We look at 9 crystals that contain iron in this table. The net spin moments per atom were calculated with r2SCAN, using VASP. Before these calculations, the structures had been relaxed with PBE+U. The mean atomic mass is listed for comparison. It is worked out from the formula alone.

```
crystal     structure  net moment per atom (μB)  mean atomic mass (u)
K3Fe2F9         P-62c                     0.714                    29
Fe2WPb3O9       P-3m1                     0.000                    71
Hf2TlFeF11       C2/m                     0.267                    55
Ca4Fe9O17          C2                     0.467                    31
CaFeCoO4         Pmmn                     0.000                    31
RbFePtF5         Imma                     0.000                    54
Li2FeGe2O6       Fdd2                     0.364                    28
Li3FeF6           R-3                     0.500                    19
K2Fe6O7          Pnnm                     0.001                    35
```

The mean atomic mass and the net spin moment per atom mostly move in opposite directions here. Where the mean atomic mass is higher, the net spin moment per atom is usually smaller. Hf2TlFeF11 and CaFeCoO4 break the pattern. Hf2TlFeF11 has the higher mean atomic mass, at 55 u against 31 u. Its net spin moment per atom, 0.267 μB, is larger than the 0.000 μB of CaFeCoO4.